# Calculated densities of states near the Fermi level of crystals that contain phosphorus

The table below lists the densities of states near the Fermi level of 9 crystals that contain phosphorus, as calculated with LDA in GPAW 26.7.0. Before these calculations, the structures were relaxed with PBEsol. The mean atomic mass follows from the formula of each crystal and is not among the calculated results.

```
crystal   structure  DOS within 0.2 eV of the Fermi level (states/eV per atom)  mean atomic mass (u)
TiPtSiP      P4/nmm                                                       0.48                 75.50
Y2PCl3       P4/mmm                                                       0.25                 52.52
ZrPtSiP      P4/nmm                                                       0.43                 86.34
Li2Cd2PN        R3m                                                       0.06                 47.28
BaMgPCl      P4/nmm                                                       0.15                 57.01
GaIn3P4       I-43m                                                       0.39                 67.26
GaInSbP        P3m1                                                       0.17                 84.32
HfPtSiP      P4/nmm                                                       0.43                108.16
Li2PbAsP       P4mm                                                       0.41                 65.40
```

By and large, mean atomic mass and density of states near the Fermi level rise together in this table, with a higher mean atomic mass usually meaning a higher density of states near the Fermi level. Compare GaInSbP with Li2PbAsP. The mean atomic mass of GaInSbP is 84.32 u, that of Li2PbAsP 65.40 u, and yet the density of states near the Fermi level of GaInSbP (0.17 states/eV per atom) is lower than that of Li2PbAsP (0.41 states/eV per atom). The highest density of states near the Fermi level in the table belongs to TiPtSiP, at 0.48 states/eV per atom, and the lowest to Li2Cd2PN, at 0.06 states/eV per atom.